Table of lattice parameter c, formation energy and mean nearest-neighbour distance for crystals of the WC type

For 10 crystals of the WC type, the lattice parameter c, formation energy and mean nearest-neighbour distance were calculated with SevenNet-l3i5, using SevenNet 0.13.0. The results are given in the table below.

```
crystal,c (Å),formation energy (eV/atom),mean nearest-neighbour distance (Å)
VN,2.649,-1.20,2.0644
MoC,2.832,-0.19,2.2037
WC,2.852,-0.21,2.2122
TaN,2.901,-1.18,2.2388
NbN,2.898,-1.11,2.2476
TiS,3.224,-1.50,2.4813
FeNi,4.119,-0.04,2.5087
AlRh,3.809,-0.87,2.5618
AlRu,3.916,-0.50,2.5775
IrRu,4.364,-0.03,2.6971
```

In most cases, the crystals with a larger mean nearest-neighbour distance are also those with a larger lattice parameter c. One exception concerns NbN and TaN. The mean nearest-neighbour distance is larger for NbN (2.2476 Å) than for TaN (2.2388 Å), while the lattice parameter c of NbN, at 2.898 Å, is smaller than that of TaN, at 2.901 Å. The 3 crystals that contain nitrogen have a mean lattice parameter c of 2.816 Å, while the others have a mean of 3.588 Å.